Worked example: work function, surface energy and mean nearest-neighbour distance of films with (001) faces

The following table contains calculated values of work function, surface energy and mean nearest-neighbour distance for 11 films with (001) faces. The calculations were carried out in Quantum ESPRESSO 7.5 with PBEsol.

```
crystal       crystal structure    film  work function (eV)  surface energy (J/m²)  mean nearest-neighbour distance (Å)
Zr2HfN3(001)             I4/mmm  20.4 Å                 2.2                  1.668                                 2.23
Cd2Au3(001)                C2/m   4.7 Å                 4.3                  0.897                                 2.74
LaC2(001)                I4/mmm   9.8 Å                 4.2                  0.927                                 1.71
Pb(001)                     fcc  12.3 Å                 3.8                  0.442                                 3.42
Mn2Co(001)                 Fmmm  12.0 Å                 5.0                  3.289                                 2.39
ZrNbP(001)                 Pnma  12.4 Å                 4.0                  2.282                                 2.57
NbV2Si6(001)               C222   6.4 Å                 4.3                  2.462                                 2.50
LiTiO2(001)            I4_1/amd   8.4 Å                 2.4                  0.925                                 2.00
YS(001)               rock salt  16.4 Å                 2.4                  0.700                                 2.67
LaTe(001)             rock salt   6.4 Å                 3.2                  0.429                                 3.19
In4Au(001)                 Ccce   6.4 Å                 4.0                  0.693                                 2.72
```

It can be seen that mean nearest-neighbour distance and surface energy mostly run in opposite directions: the crystals with a larger mean nearest-neighbour distance usually have a lower surface energy. The trend does not hold everywhere. Compared with LaC2(001), Mn2Co(001) has a larger mean nearest-neighbour distance (2.39 Å against 1.71 Å), but its surface energy is higher (3.289 J/m² against 0.927 J/m²). A second case of this kind is given by ZrNbP(001) and LiTiO2(001). The mean nearest-neighbour distance is 2.57 Å for ZrNbP(001) and 2.00 Å for LiTiO2(001), so it is larger for ZrNbP(001). The surface energy, however, is 2.282 J/m² for ZrNbP(001) and 0.925 J/m² for LiTiO2(001), which means that it is higher for ZrNbP(001).